## Maximum atomic spin moment, volume per atom and formation energy across a set of crystals of four elements

For this exercise we calculated the maximum atomic spin moment, volume per atom and formation energy of 9 crystals of four elements with PBE+U, using VASP, and collected the results in the table. The mean atomic mass is included for comparison. It is taken from the formula and does not depend on the calculations.

| crystal | max. spin moment of an atom (μB) | mean atomic mass (u) | volume per atom (Å³) | formation energy (eV/atom) |
|---|---|---|---|---|
| Gd3CoCu3Au2 (R-3) | 6.97 | 123.92 | 19.8 | -0.301 |
| RbMnAsO4 (Pnma) | 4.58 | 39.90 | 20.3 | -2.007 |
| Cs2KFe2O4 (Cc) | 4.19 | 53.40 | 19.2 | -1.485 |
| Fe3SbO4F3 (R32) | 3.75 | 37.30 | 21.6 | -1.941 |
| SrMnGe3O9 (P-6c2) | 3.07 | 36.03 | 14.3 | -2.244 |
| BaCrSi2O7 (Cmcm) | 2.14 | 32.50 | 13.6 | -2.942 |
| NiAgAsO4 (Cmcm) | 1.82 | 43.64 | 12.3 | -1.266 |
| Li4TiVO6 (C2/c) | 0.98 | 18.55 | 9.0 | -2.737 |
| Cs2RbVF7 (P4/mbm) | 0.98 | 48.66 | 20.9 | -3.122 |

No crystal in the table exceeds Gd3CoCu3Au2 in formation energy (-0.301 eV/atom), and none falls below Cs2RbVF7 (-3.122 eV/atom). In most cases, the crystal with the higher formation energy also has the larger maximum atomic spin moment. The tendency does not hold for NiAgAsO4 and RbMnAsO4. The formation energy of NiAgAsO4 is higher, -1.266 eV/atom against -2.007 eV/atom, but its maximum atomic spin moment, 1.82 μB, is smaller than that of RbMnAsO4, 4.58 μB.